**Maximum gap near the Fermi level and maximum atomic spin moment computed for point defects in crystals that contain oxygen**

The maximum gap near the Fermi level and maximum atomic spin moment given here for 13 point defects in crystals that contain oxygen are results of r2SCAN calculations carried out with VASP. Relaxation of the crystal structures had been carried out with PBE in advance.

| crystal | crystal structure | defect | max. gap near the Fermi level (eV) | max. spin moment of an atom (μB) |
|---|---|---|---|---|
| Sr2VGaO6 | Fm-3m | Ga-on-V antisite, cell of 40 atoms | 1.655 | 0.0 |
| Sr2CaO3 | P-3m1 | N-doped, −2.4% biaxial strain in the (0001) plane, cell of 24 atoms | 2.566 | 0.6 |
| LaYAlGaO6 | R3 | Zn-doped, cell of 40 atoms | 4.764 | 0.1 |
| Y2Si2O7 | C2/m | 25% Ga | 4.986 | 0.3 |
| K2TaNbO6 | P4/mmm | K vacancy, cell of 29 atoms | 2.114 | 0.1 |
| NaLiCl2O8 | Amm2 | Te-doped, cell of 24 atoms | 3.674 | 0.2 |
| Mg2TiGeO6 | R3 | Mg vacancy (site 2 of 2), cell of 39 atoms | 3.183 | 0.4 |
| Cd3SiO5 | P4/nmm | Cd vacancy (5-fold site), cell of 35 atoms | 0.793 | 0.6 |
| Al2O3 | R3m | Ge-doped, cell of 35 atoms | 3.034 | 0.3 |
| MgO | rock salt | H interstitial, cell of 33 atoms | 1.984 | 0.3 |
| Na2WO4 | spinel | Nb-doped, cell of 28 atoms | 4.962 | 0.2 |
| Si3GeO8 | P1 | Ga-doped, cell of 24 atoms | 5.009 | 0.2 |
| HfO2 | Pbca | Hf vacancy, cell of 23 atoms | 3.496 | 0.6 |

Ga-doped Si3GeO8 has the largest maximum gap near the Fermi level of the table, 5.009 eV, and the Cd vacancy in Cd3SiO5 the smallest, 0.793 eV. The maximum gap near the Fermi level and the maximum atomic spin moment do not appear to be related in any clear way here.